The table below gathers 9 films that contain oxygen and gives their surface energy and band gap, all calculated with LDA in SIESTA 5.4.2.

| crystal | crystal structure | film | surface energy (J/m²) | band gap (eV) |
|---|---|---|---|---|
| MgO(001) | rock salt | 12.6 Å | 1.3 | 4.1 |
| ZrHfO4(010) | Pc | 5.0 Å | 2.1 | 3.4 |
| Sr2TiSnO6(100) | I4/m | 8.3 Å | 1.5 | 2.4 |
| GeO2(100) | rutile | 9.0 Å | 1.4 | 2.0 |
| TaVO5(010) | P2_1/m | 9.3 Å | 0.9 | 1.0 |
| Ca4SbPO(100) | I4mm | 11.3 Å | 1.1 | 0.0 |
| IrO2(001) | rutile | 8.0 Å | 3.4 | 0.0 |
| TiO(10-10) | P-62m | 15.6 Å | 2.6 | 0.0 |
| Ba2IrO4(001) | I4/mmm | 13.1 Å | 0.7 | 0.0 |

Knowing the surface energy of a crystal here says little about its band gap, as the two do not follow each other in any clear way.